## Calculated maximum atomic spin moment and band gap on the k-point mesh for crystals of space group P-1

VASP 6.6.1 calculations at the r2SCAN level provide the maximum atomic spin moment and band gap on the k-point mesh listed here for 10 crystals of space group P-1. Structures used here come from an earlier relaxation with PBE+U. Zero stands for any gap under 0.1 eV. The mean atomic mass is not a calculated result but follows from the formula.

```
crystal       mean atomic mass (u)  max. spin moment of an atom (μB)  gap on the k-point mesh (eV)
Mn5Cu2Si4O14                    30                               4.5                          1.70
Rb2VI6O18                       47                               1.0                          0.81
NaV4Mn3O12                      29                               4.3                          0.00
Zn3Co2O5                        39                               2.6                          0.68
V2MnP4O14                       24                               4.6                          0.76
Mn3CoAg3O8                      45                               3.7                          0.00
Y2FeGe4O12                      38                               3.6                          0.47
K3MnF6                          29                               3.7                          1.03
YFeNiO4                         38                               4.0                          1.54
Cs3RbFeO3                       74                               3.5                          1.08
```

- Of all entries, V2MnP4O14 has the largest maximum atomic spin moment, at 4.6 μB, and Rb2VI6O18 the smallest, at 1.0 μB.
- The table shows a tendency for a higher mean atomic mass to go along with a smaller maximum atomic spin moment.
- Compared with K3MnF6, Mn5Cu2Si4O14 has the higher mean atomic mass (30 u against 29 u), yet its maximum atomic spin moment, at 4.5 μB against 3.7 μB, is larger.
- A mean maximum atomic spin moment of 4.2 μB is found for the 5 crystals that contain manganese, against 2.9 μB for the others.